### The band gaps of crystals that contain thallium

For 12 crystals that contain thallium we compute the band gaps with LDA, using FLEUR MaX-R8.1, and collect the results in the table below. The geometries rest on PBE, with which we relax each crystal before the calculations reported here. The calculations do not produce the mean atomic mass. We obtain it from the formula.

```
crystal            band gap (eV)  mean atomic mass (u)
Tl3SbS3 (R3m)                1.4                 118.7
TlMo3Te3 (P6_3/m)            0.0                 125.0
Tl2Te5 (I4/m)                0.2                 149.5
TlPb2 (P6/mmm)               0.0                 206.3
InTlTe2 (I4/mcm)             0.5                 143.6
TlCd3 (R-3m)                 0.0                 135.4
Al2Tl (CdI2 type)            0.0                  86.1
TlCl (rock salt)             2.3                 119.9
TlBiSeO (C2/m)               0.3                 127.1
Tl3AsS3 (R3m)                1.1                 112.0
Tl2Pt (I4/mcm)               0.0                 201.3
TlI (rock salt)              2.0                 165.6
```

In this table the mean atomic mass and the band gap show no clear relation. Band gaps calculated with LDA are usually smaller than measured ones.